# Calculated mean nearest-neighbour distance and density of crystals that contain silver

Listed below are 11 crystals that contain silver together with their mean nearest-neighbour distance and density. These quantities were computed at the PBE level, and VASP was used for all calculations.

```json
[
  {"crystal": "InAg3 (I4/mmm)", "mean nearest-neighbour distance (Å)": 2.98, "density (g/cm³)": 9.58},
  {"crystal": "InAg9Sn2 (P-6m2)", "mean nearest-neighbour distance (Å)": 2.95, "density (g/cm³)": 9.18},
  {"crystal": "AlAg6Bi (Pmm2)", "mean nearest-neighbour distance (Å)": 2.88, "density (g/cm³)": 9.51},
  {"crystal": "AlAg (R-3m)", "mean nearest-neighbour distance (Å)": 2.81, "density (g/cm³)": 6.60},
  {"crystal": "In2Cu3Ag3 (Pm)", "mean nearest-neighbour distance (Å)": 2.74, "density (g/cm³)": 9.22},
  {"crystal": "La2Al4Ag3Pd3 (Amm2)", "mean nearest-neighbour distance (Å)": 2.74, "density (g/cm³)": 7.26},
  {"crystal": "Ta2AlCo4Ag (Cmmm)", "mean nearest-neighbour distance (Å)": 2.54, "density (g/cm³)": 11.33},
  {"crystal": "Ag2As2Te2SeS3 (Cm)", "mean nearest-neighbour distance (Å)": 2.46, "density (g/cm³)": 4.53},
  {"crystal": "Li2AgH3 (C2/m)", "mean nearest-neighbour distance (Å)": 2.06, "density (g/cm³)": 3.81},
  {"crystal": "AlTl4AgH8 (Cmmm)", "mean nearest-neighbour distance (Å)": 1.99, "density (g/cm³)": 6.19},
  {"crystal": "LiAgC12 (P6/mmm)", "mean nearest-neighbour distance (Å)": 1.69, "density (g/cm³)": 2.35}
]
```

A tendency for the density to be higher in crystals whose mean nearest-neighbour distance is larger can be seen in the table. This tendency does not hold for InAg9Sn2 and Ta2AlCo4Ag. Although InAg9Sn2 has the larger mean nearest-neighbour distance of the two (2.95 Å against 2.54 Å), its density, 9.18 g/cm³, is lower than that of Ta2AlCo4Ag, 11.33 g/cm³. Of all entries, InAg3 shows the largest mean nearest-neighbour distance (2.98 Å) and LiAgC12 the smallest (1.69 Å). Measured volumes are, as a rule, slightly smaller than those calculated with PBE. The calculated densities are accordingly somewhat too low.